### Table of surface energy and work function for films that contain germanium

PBEsol calculations in GPAW 26.7.0 gave the surface energy and work function listed here for 7 films that contain germanium.

| crystal | crystal structure | film | surface energy (J/m²) | work function (eV) |
|---|---|---|---|---|
| NbCo6Ge6(10-11) | P6/mmm | 11.2 Å | 1.8 | 4.899 |
| SiGe2Pb(11-20) | P3m1 | 6.3 Å | 0.7 | 4.898 |
| CoRuSiGe(100) | P2_1 | 4.6 Å | 2.3 | 4.571 |
| Ti2Pt2SiGe(11-20) | R3m | 6.2 Å | 2.2 | 4.318 |
| Ge4SnC(11-20) | P3m1 | 5.8 Å | 0.3 | 4.291 |
| ScNbSiGe(010) | Pmc2_1 | 10.4 Å | 2.4 | 4.160 |
| NaAlGe(100) | P4/nmm | 6.2 Å | 0.7 | 3.712 |

There is no clear link between work function and surface energy here. With 4.318 eV and 4.291 eV, Ti2Pt2SiGe(11-20) and Ge4SnC(11-20) are close in work function, while their surface energy is clearly apart (2.2 J/m² and 0.3 J/m²). The largest work function belongs to NbCo6Ge6(10-11) at 4.899 eV, the smallest work function to NaAlGe(100) at 3.712 eV.